For 10 crystals that contain oxygen, the minimum direct gap and effective electron mass come from calculations with PBE+D4 in CP2K 2026.2. The table collects them. Before these calculations, the structures had been relaxed with PBEsol. The calculations do not give the mean atomic mass. It is derived from the formula of each crystal. Not every crystal here is known to exist. Some are only hypothetical, and the calculations cannot tell which can be made.

| crystal | structure | mean atomic mass (u) | minimum direct gap (eV) | electron mass (mₑ) |
|---|---|---|---|---|
| Sr4Sb2O | I4/mmm | 87.1 | 1.02 | 0.17 |
| Na7LiO4 | C2/m | 19.3 | 1.35 | 0.33 |
| Cs2BrClO6 | Cm | 47.7 | 3.96 | 1.03 |
| SiO2 | C222_1 | 20.0 | 6.33 | 3.56 |
| BaAlAsO3F2 | P-62c | 40.7 | 2.58 | 1.70 |
| Al2O3 | R-3c | 20.4 | 6.12 | 0.39 |
| BaAlGaO3F2 | P-62c | 40.0 | 4.17 | 0.41 |
| KNaH2O2 | Pm | 16.0 | 2.94 | 0.50 |
| ZnSiO3 | Cm | 28.3 | 1.14 | 0.31 |
| RbNaLi2O2 | Pmn2_1 | 25.7 | 1.70 | 0.46 |

Crystals with a larger minimum direct gap mostly have a larger effective electron mass as well. Compare Al2O3 with BaAlAsO3F2. The minimum direct gap is 6.12 eV for Al2O3 and 2.58 eV for BaAlAsO3F2. The effective electron mass is 0.39 mₑ for Al2O3 and 1.70 mₑ for BaAlAsO3F2, so it is smaller for the crystal with the larger minimum direct gap. The effective electron mass is largest for SiO2 (3.56 mₑ) and smallest for Sr4Sb2O (0.17 mₑ).